The table below lists the ionisation energy and net spin moment per atom of 14 sheets that contain chlorine, all calculated with PBEsol in Quantum ESPRESSO 7.5.

```
crystal     ionisation energy (eV)  net moment per atom (μB)
MnCdCl4                      6.275                     0.833
ScFeCl6                      7.315                     0.625
NiCl2                        6.296                     0.667
MnCdBr3Cl                    6.043                     0.833
NiCl2O8                      7.591                     0.182
CrCoCl6                      6.428                     0.375
MgNiBr3Cl                    6.113                     0.333
MnCl2                        6.142                     1.667
CrBr2Cl                      6.195                     0.750
MnCdBr2Cl2                   6.177                     0.833
CrCl3                        6.494                     0.750
VCrCl6                       5.785                     0.625
TiCrCl6                      5.176                     0.500
MoCl3                        5.235                     0.250
```

The net spin moment per atom runs from 0.182 μB for NiCl2O8 up to 1.667 μB for MnCl2. There is no clear trend linking ionisation energy to net spin moment per atom among these crystals. Averaged over the 4 crystals that contain manganese, the net spin moment per atom is 1.042 μB. For the rest it is 0.506 μB.